### Band gaps of crystals of space group I4/mmm that contain indium

The band gaps given here for 9 crystals of space group I4/mmm that contain indium are results of LAK calculations run in VASP. All crystal structures had previously been relaxed using PBE. The mean atomic mass column is derived from the formula, not from the calculations.

| crystal | mean atomic mass (u) | band gap (eV) |
|---|---|---|
| In2Cu | 98 | 0.000 |
| Sc2InN3 | 41 | 1.182 |
| In4Cu | 105 | 0.000 |
| Al2InN3 | 35 | 3.023 |
| Al2In | 56 | 0.000 |
| Sc3In2N5 | 43 | 0.967 |
| Y2InN3 | 56 | 1.445 |
| Sc2GaInN4 | 41 | 1.054 |
| Ga2InN3 | 49 | 1.029 |

As a tendency, the band gap and the mean atomic mass move in opposite directions. Y2InN3 has a larger band gap than Sc3In2N5, 1.445 eV against 0.967 eV. Its mean atomic mass is nevertheless higher, 56 u against 43 u. Averaged over the 6 crystals that contain nitrogen, the band gap is 1.450 eV. The remaining crystals average 0.000 eV.